This table gives surface energy and mean nearest-neighbour distance for 16 films with (001) faces, all values calculated with MEAM in LAMMPS.

```
crystal      crystal structure    film  surface energy (J/m²)  mean nearest-neighbour distance (Å)
Li3Mg2(001)               C2/m   8.9 Å                    0.6                                 2.87
NbC(001)             rock salt  17.9 Å                    2.5                                 2.24
Co(001)                    fcc   5.2 Å                    2.2                                 2.44
Mo(001)                    bcc   7.9 Å                    2.9                                 2.72
CoPt(001)                 Pmma  18.2 Å                    2.1                                 2.61
Rh(001)                    fcc  11.5 Å                    2.9                                 2.69
Pt(001)                    fcc  13.9 Å                    2.3                                 2.75
Ni2Pt(001)                Immm   3.9 Å                    1.5                                 2.39
MgAl(001)                Fd-3m  10.6 Å                    0.7                                 2.92
AlN(001)             rock salt   8.1 Å                    1.6                                 2.05
Cu(001)                    fcc   5.4 Å                    1.4                                 2.52
Ir(001)                    fcc  13.4 Å                    2.9                                 2.72
Fe(001)                    bcc   7.1 Å                    2.5                                 2.47
Y(001)                     fcc  10.0 Å                    1.7                                 3.49
CoPd(001)                 C2/m  17.5 Å                    2.0                                 2.57
V4Pd5(001)              I4/mmm   5.5 Å                    2.3                                 2.68
```

No consistent connection between surface energy and mean nearest-neighbour distance appears in the table.